This table holds calculated bulk modulus and Poisson's ratio for 7 crystals that contain indium. The method is revPBE+D3(BJ), the program SIESTA 5.4.2.

```json
[
  {"crystal": "In2SeS", "structure": "P-3m1", "bulk modulus (GPa)": 36, "Poisson's ratio": 0.28},
  {"crystal": "InP", "structure": "zinc blende", "bulk modulus (GPa)": 67, "Poisson's ratio": 0.30},
  {"crystal": "In4AsP3", "structure": "P-43m", "bulk modulus (GPa)": 63, "Poisson's ratio": 0.30},
  {"crystal": "In2AsP", "structure": "P-4m2", "bulk modulus (GPa)": 62, "Poisson's ratio": 0.30},
  {"crystal": "In4SbP3", "structure": "P-43m", "bulk modulus (GPa)": 59, "Poisson's ratio": 0.31},
  {"crystal": "In4As3P", "structure": "P-43m", "bulk modulus (GPa)": 59, "Poisson's ratio": 0.31},
  {"crystal": "In3SbAsP", "structure": "Imm2", "bulk modulus (GPa)": 55, "Poisson's ratio": 0.31}
]
```

Here the bulk modulus says little about the Poisson's ratio. The bulk modulus ranges from 36 GPa for In2SeS to 67 GPa for InP.